All entries in the table below, the maximum gap near the Fermi level and substitution energy of 16 fluorine-doped crystals, are results of calculations with PBEsol performed in Quantum ESPRESSO.

```
crystal     crystal structure                                                                defect  max. gap near the Fermi level (eV)  substitution energy (eV)
ZrHfO4                     Pc                                             F-doped, cell of 24 atoms                               3.824                       1.3
Al3GaO6                    R3                                             F-doped, cell of 40 atoms                               4.159                       2.7
MgO                 rock salt                                             F-doped, cell of 32 atoms                               4.116                       2.8
Zn2Al3InO8                 Cm                                             F-doped, cell of 28 atoms                               1.790                       0.8
MgZn3O4                    Cm  F-doped, −2.4% biaxial strain in the (11-20) plane, cell of 32 atoms                               0.899                       0.3
GeO2                 P4_12_12                                             F-doped, cell of 24 atoms                               1.930                       1.0
YScO3                     R32                                             F-doped, cell of 30 atoms                               4.230                       1.4
WMoO6                    P4mm                                             F-doped, cell of 32 atoms                               0.271                      -1.3
La2O3                   P-3m1   F-doped, +1.5% biaxial strain in the (0001) plane, cell of 30 atoms                               3.390                       0.4
LiNbO3                    R-3                                             F-doped, cell of 40 atoms                               3.256                       0.5
ScAlIn2O6               P-6m2                                             F-doped, cell of 30 atoms                               1.988                       0.6
TaSbO5                     Pm                                             F-doped, cell of 28 atoms                               0.994                      -0.9
ZrTiPb2O6                P4mm                                             F-doped, cell of 30 atoms                               2.568                       0.3
SrHfO3                 I4/mcm                                             F-doped, cell of 30 atoms                               4.277                       1.8
BaSrTi2O6                Amm2                                             F-doped, cell of 30 atoms                               1.967                      -0.7
ScAlCu2O4               P-3m1                                             F-doped, cell of 32 atoms                               1.629                       1.6
```

The maximum gap near the Fermi level and the substitution energy broadly go together: where the maximum gap near the Fermi level is larger, the substitution energy is usually higher as well. A counterexample is provided by F-doped La2O3 and F-doped ScAlCu2O4. With a maximum gap near the Fermi level of 3.390 eV, F-doped La2O3 lies above F-doped ScAlCu2O4 at 1.629 eV, but its substitution energy, at 0.4 eV, is lower than the 1.6 eV found for F-doped ScAlCu2O4. The same kind of deviation appears for F-doped ZrTiPb2O6 relative to F-doped Zn2Al3InO8. Here F-doped ZrTiPb2O6 has the larger maximum gap near the Fermi level, 2.568 eV against 1.790 eV, and yet a substitution energy of 0.3 eV, which is lower than the value of 0.8 eV for F-doped Zn2Al3InO8. Defect energies are for neutral defects, with atoms exchanged with the pure elements.